# Computed maximum zone-centre phonon frequency without LO shift and shear modulus of crystals that contain tellurium

For 13 crystals that contain tellurium I calculated the maximum zone-centre phonon frequency without LO shift and shear modulus with LDA, running the calculations in SIESTA. The results are in the table that follows.

| crystal | max. phonon at Γ, no LO shift (cm⁻¹) | shear modulus (GPa) |
|---|---|---|
| WMoTe4 (Pmma) | 283.50 | 40.6 |
| WMo3Te8 (Pmm2) | 289.79 | 39.6 |
| PtMoTe4 (P-6m2) | 269.65 | 29.7 |
| ZnTe (zinc blende) | 194.14 | 22.5 |
| InTe (I4/mcm) | 187.99 | 17.5 |
| ZnCdHgTe3 (P3m1) | 204.16 | 17.2 |
| LiAl2AgTe4 (I-4) | 344.02 | 15.3 |
| AgInTe2 (I-42d) | 175.77 | 15.1 |
| ZnCd2Hg2Te5 (Imm2) | 189.34 | 14.9 |
| InTe (P6_3/mmc) | 215.23 | 14.8 |
| GaIn3Te2Se2 (Cm) | 250.10 | 14.6 |
| CuTeCN (P6_3mc) | 2156.51 | 12.3 |
| Hg6TeS5 (P31m) | 309.25 | 12.2 |

Knowing the shear modulus of a crystal in this table tells me little about its maximum zone-centre phonon frequency without LO shift. Of all the crystals here, CuTeCN has the highest maximum zone-centre phonon frequency without LO shift (2156.51 cm⁻¹), while AgInTe2 has the lowest (175.77 cm⁻¹).